**Density, mean nearest-neighbour distance and formation energy for a set of crystals that contain hafnium**

Here we consider 7 crystals that contain hafnium and report their density, mean nearest-neighbour distance and formation energy, which were calculated at the LDA level with SIESTA 5.4.2.

```json
[
  {"crystal": "HfMoO4 (P2_1)", "density (g/cm³)": 8.9, "mean nearest-neighbour distance (Å)": 2.026, "formation energy (eV/atom)": -3.06},
  {"crystal": "ZrHfO4 (P2_1)", "density (g/cm³)": 8.2, "mean nearest-neighbour distance (Å)": 2.062, "formation energy (eV/atom)": -4.07},
  {"crystal": "RbHf2AlO6 (P4/mmm)", "density (g/cm³)": 6.8, "mean nearest-neighbour distance (Å)": 2.011, "formation energy (eV/atom)": -3.37},
  {"crystal": "HfTa2NbC4 (Cm)", "density (g/cm³)": 12.8, "mean nearest-neighbour distance (Å)": 2.214, "formation energy (eV/atom)": -0.83},
  {"crystal": "HfTi2N3 (C2/m)", "density (g/cm³)": 8.8, "mean nearest-neighbour distance (Å)": 2.093, "formation energy (eV/atom)": -2.41},
  {"crystal": "Hf5SiN8 (F-43m)", "density (g/cm³)": 10.2, "mean nearest-neighbour distance (Å)": 1.985, "formation energy (eV/atom)": -2.04},
  {"crystal": "Hf3TaC4 (Pm-3m)", "density (g/cm³)": 13.7, "mean nearest-neighbour distance (Å)": 2.262, "formation energy (eV/atom)": -1.02}
]
```

A higher density generally goes along with a higher formation energy in this set. Among the departures from this tendency is HfMoO4. Its density of 8.9 g/cm³ exceeds the 8.8 g/cm³ of HfTi2N3, whereas its formation energy (-3.06 eV/atom) is lower than the -2.41 eV/atom found for HfTi2N3.

The highest formation energy in the table belongs to HfTa2NbC4 (-0.83 eV/atom), and the lowest to ZrHfO4 (-4.07 eV/atom). For the 3 entries that contain oxygen, the mean formation energy comes to -3.50 eV/atom. The other entries average -1.57 eV/atom.